For this table we calculated the volume per atom, density and band gap of 15 crystals that contain oxygen, using PBEsol as implemented in VASP.

| crystal | structure | volume per atom (Å³) | density (g/cm³) | band gap (eV) |
|---|---|---|---|---|
| HfTi3Se5O3 | Pmm2 | 18.7 | 5.7 | 0.000 |
| CuPb2TeO6 | Fm-3m | 12.6 | 9.3 | 0.000 |
| VPbO3 | cubic perovskite | 11.4 | 8.9 | 0.000 |
| Ba2YAg3O6 | P4/mmm | 16.8 | 6.5 | 0.000 |
| TiTaO4 | P-42_1m | 11.1 | 7.3 | 0.000 |
| Mg2ZnCuO4 | P-6m2 | 11.0 | 4.5 | 0.000 |
| Na2W3O9 | P-3m1 | 12.3 | 7.2 | 0.000 |
| TiNi2SnO6 | R3 | 10.4 | 6.1 | 0.974 |
| CaTi3Pb2O9 | P4mm | 12.2 | 6.7 | 1.781 |
| Gd2SO2 | P-3m1 | 16.7 | 7.5 | 2.005 |
| Hf2SnPb3O9 | P4mm | 13.9 | 9.9 | 2.334 |
| La3YAl4O12 | Im-3m | 10.5 | 6.4 | 3.256 |
| ScAl3Ga4O12 | R3 | 9.5 | 5.2 | 4.005 |
| LaScHf2O7 | C2/c | 15.9 | 6.2 | 4.118 |
| Hf3SiO8 | I-42m | 10.4 | 9.2 | 4.539 |

For these crystals, volume per atom and density vary largely independently of each other. Density is the mean atomic mass divided by the volume per atom. With mass in u and volume in Å³, multiplying by 1.6605 gives g/cm³. The density spans from 4.5 g/cm³ for Mg2ZnCuO4 up to 9.9 g/cm³ for Hf2SnPb3O9.